The table lists maximum shift of a host atom, outward shift of the neighbours and maximum gap near the Fermi level for 13 point defects in crystals that contain tin, calculated with PBEsol in VASP 6.6.1.

| crystal | crystal structure | defect | max. shift of a host atom (Å) | mean outward shift of neighbours (Å) | max. gap near the Fermi level (eV) |
|---|---|---|---|---|---|
| Si3SnC4 | P3m1 | Sn-on-Si antisite (site 1 of 3), cell of 32 atoms | 0.20 | 0.2 | 0.9 |
| ZnSnO3 | R32 | Sn vacancy, cell of 39 atoms | 0.32 | 0.2 | 1.2 |
| SiGeSn2O8 | Pm | Sn-on-Ge antisite, cell of 48 atoms | 0.13 | 0.1 | 1.6 |
| ZrSi3GeSnN8 | R3m | Ge-on-Si antisite, cell of 28 atoms | 0.08 | 0.1 | 1.1 |
| Cu2ZnSnS4 | I-42m | Zn-on-Cu antisite, cell of 32 atoms | 0.06 | 0.0 | 0.2 |
| Si2SnO6 | C2/c | Sn vacancy, cell of 35 atoms | 0.51 | 0.0 | 3.1 |
| SnSeS | Imma | S-on-Se antisite, cell of 24 atoms | 0.03 | 0.0 | 0.3 |
| Si2Ge3SnN8 | Pm | N vacancy (site 7 of 8), cell of 27 atoms | 0.07 | −0.1 | 0.8 |
| SiGe2SnO8 | Immm | O vacancy (next to 1 Ge, 1 Si and 1 Sn), cell of 35 atoms | 0.53 | −0.1 | 1.8 |
| Si3Ge2SnN8 | Pm | N vacancy (site 8 of 8), cell of 27 atoms | 0.40 | −0.1 | 0.9 |
| Si2SnN4 | Cc | Sn vacancy, cell of 27 atoms | 0.36 | −0.1 | 1.3 |
| MgSn2Br6 | P-31m | Br vacancy, cell of 26 atoms | 0.48 | −0.2 | 0.8 |
| Si3SnO8 | C2 | O vacancy (site 2 of 4), cell of 23 atoms | 0.74 | −0.3 | 3.3 |

The maximum shift of a host atom ranges from 0.03 Å for the S-on-Se antisite in SnSeS to 0.74 Å for the O vacancy in Si3SnO8. Where the maximum gap near the Fermi level is larger, the maximum shift of a host atom is usually larger too. Counterexample: the Sn-on-Ge antisite in SiGeSn2O8, maximum gap near the Fermi level 1.6 eV, maximum shift of a host atom 0.13 Å, against the Br vacancy in MgSn2Br6, maximum gap near the Fermi level 0.8 eV, maximum shift of a host atom 0.48 Å. The maximum gap near the Fermi level is larger for the Sn-on-Ge antisite in SiGeSn2O8, the maximum shift of a host atom smaller. 5 entries contain oxygen. Their maximum shift of a host atom averages 0.45 Å, compared with 0.21 Å for the others.